# Mean nearest-neighbour distance, surface energy and maximum atomic spin moment in films that contain cobalt, calculated values

PBE calculations in the unnamed plane-wave code supply the mean nearest-neighbour distance, surface energy and maximum atomic spin moment for the 12 films that contain cobalt of this table.

| crystal | crystal structure | film | mean nearest-neighbour distance (Å) | surface energy (J/m²) | max. spin moment of an atom (μB) |
|---|---|---|---|---|---|
| Co3Ge2(11-20) | P-6m2 | 5.9 Å | 2.382 | 1.4 | 1.1 |
| CrCoSi2(100) | P2_1 | 13.7 Å | 2.292 | 2.4 | 1.4 |
| Fe2Co5(100) | C2/m | 3.9 Å | 2.387 | 2.7 | 2.8 |
| Co4Ni2Rh(11-20) | R3m | 3.8 Å | 2.352 | 2.3 | 2.0 |
| Fe5Co(010) | Cmmm | 8.0 Å | 2.435 | 2.4 | 2.8 |
| Na2CoRuO4(010) | C2/m | 6.1 Å | 2.028 | 1.0 | 2.4 |
| Fe3CoNiPt(010) | Amm2 | 7.4 Å | 2.492 | 2.3 | 3.0 |
| LuMnCoSi2(100) | I-4m2 | 7.7 Å | 2.407 | 2.0 | 3.0 |
| FeCo(11-20) | R-3m | 7.6 Å | 2.425 | 2.4 | 2.9 |
| CoAg(11-20) | R-3m | 9.5 Å | 2.527 | 1.0 | 1.9 |
| Al3CoNiPt(110) | C2/m | 9.7 Å | 2.443 | 1.6 | 0.0 |
| Co3Mo(10-10) | P6_3/mmc | 13.3 Å | 2.467 | 2.8 | 1.4 |

No clear link between the maximum atomic spin moment and the mean nearest-neighbour distance appears in these data.